The table below lists the densities of states near the Fermi level of 10 crystals that contain nickel, calculated at the LAK level with VASP 6.6.1. Prior to these calculations, all structures were relaxed with PBE. Unlike the other columns, the mean atomic mass was obtained from the formula rather than from the calculations. Calculations of this kind do not show whether all of these crystals can be made, and some of them exist only on paper.

```
crystal             mean atomic mass (u)  DOS within 0.2 eV of the Fermi level (states/eV per atom)
CoNiB2 (Pmn2_1)                    34.81                                                      0.409
Al3Ni (Cu3Au type)                 34.91                                                      0.477
MnNiP (P-62m)                      48.20                                                      0.497
TaNiSi4 (F222)                     58.66                                                      0.603
BaGaNi2Si (I4mm)                   70.50                                                      0.479
Ni2Pd (Immm)                       74.60                                                      1.165
Mn2NiAuSb2 (R3m)                  101.51                                                      0.192
FeNiPt (Imm2)                     103.21                                                      0.572
FeNiAu2 (P4/mmm)                  127.12                                                      0.911
Mn2NiAuBi2 (R3m)                  130.58                                                      0.198
```

Within this table, the density of states near the Fermi level and the mean atomic mass show no clear relation to each other. Averaged over the 3 crystals that contain manganese, the density of states near the Fermi level is 0.296 states/eV per atom, compared with 0.659 states/eV per atom for the others.